## Calculated volume per atom, density and formation energy for crystals of space group Cmmm

For 8 crystals of space group Cmmm I computed the volume per atom, density and formation energy with SevenNet-l3i5+D3(BJ) in SevenNet, and the results are collected in the table below.

```
crystal,volume per atom (Å³),density (g/cm³),formation energy (eV/atom)
TiGeO4,10.0,5.1,-2.3855
HfSiO4,10.2,7.3,-3.0080
ZrSiO4,10.5,4.8,-2.8607
TiSnO4,11.5,5.6,-2.3829
ZrTiO4,11.8,4.8,-3.1558
ScNbO4,12.1,4.6,-2.9901
Ti2SnPb3O9,12.8,8.5,-2.0562
ZrTi2Pb3O9,13.1,8.0,-2.3742
```

- The formation energy spans from -3.1558 eV/atom for ZrTiO4 up to -2.0562 eV/atom for Ti2SnPb3O9.
- On the whole, a higher formation energy goes along with a higher density in this set.
- The trend breaks for TiGeO4 relative to HfSiO4, where a higher formation energy (-2.3855 eV/atom rather than -3.0080 eV/atom) comes with a density that is lower, namely 5.1 g/cm³ rather than 7.3 g/cm³.
- The mean formation energy is -2.4709 eV/atom over the 5 crystals that contain titanium and -2.9529 eV/atom over the others.
- For TiSnO4 and ZrTi2Pb3O9 the formation energy is practically the same (-2.3829 eV/atom and -2.3742 eV/atom), whereas the density comes out at 5.6 g/cm³ and 8.0 g/cm³ respectively.